### Maximum atomic spin moment and gap between filled and empty levels of point defects in crystals that contain oxygen

All the values in the table below come from calculations, not measurements: HSEsol in the unnamed code was used to work out the maximum atomic spin moment and gap between filled and empty levels of 9 point defects in crystals that contain oxygen. A separate method, r2SCAN, was used to relax the crystal structures before these calculations were run.

| crystal | crystal structure | defect | max. spin moment of an atom (μB) | gap between filled and empty levels (eV) |
|---|---|---|---|---|
| MgCdSn2O6 | R3 | V-doped, cell of 40 atoms | 0.79 | 2.4 |
| MnAlO3 | P-1 | F-doped, cell of 30 atoms | 4.01 | 2.2 |
| Sc3GaO6 | R-3 | Sc vacancy (site 2 of 2), cell of 39 atoms | 0.74 | 1.7 |
| NaReO4 | I4_1/a | 12.5% N | 0.53 | 1.7 |
| Na2NiO2 | Immm | Ni vacancy, cell of 34 atoms | 0.77 | 1.6 |
| TaAlO4 | Pbcn | W-doped, cell of 48 atoms | 0.43 | 1.4 |
| Li2TaNbO6 | R3 | Li vacancy (site 1 of 2), cell of 39 atoms | 0.18 | 0.0 |
| LaYO3 | P-3m1 | Ba-doped, cell of 30 atoms | 0.20 | 0.0 |
| AlGa3O6 | R3 | Zn-doped, cell of 40 atoms | 0.11 | 0.0 |

As a rule, crystals with a larger maximum atomic spin moment also have a larger gap between filled and empty levels, though there are exceptions. Compare the Ni vacancy in Na2NiO2 with NaReO4 with 12.5% N. Although the Ni vacancy in Na2NiO2 has the larger maximum atomic spin moment of the two (0.77 μB and 0.53 μB), its gap between filled and empty levels of 1.6 eV is smaller than the 1.7 eV of NaReO4 with 12.5% N.